Calculated with PBEsol in VASP 6.6.1, the volume per atom and density of 9 crystals of space group P3m1 are collected in the table below.

| crystal | volume per atom (Å³) | density (g/cm³) |
|---|---|---|
| Al4Ga2Sb5N | 26.1 | 4.61 |
| Zn5PbS6 | 21.1 | 4.76 |
| Y3Al2InN6 | 14.9 | 4.81 |
| Al4In2As5P | 19.3 | 5.33 |
| HgSnS2 | 26.4 | 6.02 |
| CdCu7O8 | 11.6 | 6.13 |
| GaIn4As3N8 | 14.5 | 6.19 |
| HfTiTa2Nb2C6 | 11.0 | 10.64 |
| HfV2WN4 | 9.6 | 11.22 |

- Taken over the whole table, a lower density is mostly found together with a larger volume per atom.
- Compare HgSnS2 and Zn5PbS6. Although the volume per atom of HgSnS2 is larger (26.4 Å³ against 21.1 Å³), its density (6.02 g/cm³) is higher than the 4.76 g/cm³ of Zn5PbS6.
- The higher density of HgSnS2 comes from its mean atomic mass of 95.86 u, compared with 60.54 u for Zn5PbS6. This outweighs its larger volume per atom.